We consider 9 crystals that contain manganese. Their formation energy and elastic constant C13 were computed in SevenNet 0.13.0 at the SevenNet-0 level and are listed below.

```
crystal     structure  formation energy (eV/atom)  C13 (GPa)
ScTaMnCo         P4mm                      -0.274        157
MnFe2Ni9        P-3m1                      -0.046        126
MnFeCo3Ni3      P-4m2                       0.018        106
CaMnIrP2        I-4m2                      -0.839         91
Mn2ZnAu        P4/mmm                       0.004         87
HfMnIn2Si2      P-3m1                       0.107         57
La2MnCoSi2      P-4m2                      -0.619         57
MgMn5Se3S3       P3m1                      -0.589         40
Ca2MnFeSi2      P-4m2                      -0.403         26
```

No clear connection between the formation energy and the elastic constant C13 can be seen here.